For 12 crystals of space group P3m1 that contain arsenic, the mean nearest-neighbour distance, Young's modulus and bulk modulus were calculated with PET-OMat-S using UPET 0.3.1. The values are given below.

```
crystal      mean nearest-neighbour distance (Å)  Young's modulus (GPa)  bulk modulus (GPa)
In4SbAs3                                    2.71                     53                  43
In6SbAs5                                    2.69                     60                  46
In2AsP                                      2.61                     70                  52
Al3GaIn2As6                                 2.52                     82                  58
InBSbAs                                     2.30                     82                  60
AlInAsP                                     2.46                     83                  62
Al6SbAs5                                    2.50                     93                  63
Ga5BAs6                                     2.38                    101                  66
Ga2AsP                                      2.42                    104                  66
Al2AsP                                      2.41                    108                  74
Al6AsP5                                     2.39                    114                  79
V4MoAs4C                                    2.41                    250                 167
```

Where a crystal has a higher bulk modulus than another, its mean nearest-neighbour distance is in most cases smaller. An exception is found for Ga2AsP and InBSbAs: Ga2AsP has the higher bulk modulus of the two (66 GPa against 60 GPa), yet its mean nearest-neighbour distance is larger (2.42 Å against 2.30 Å).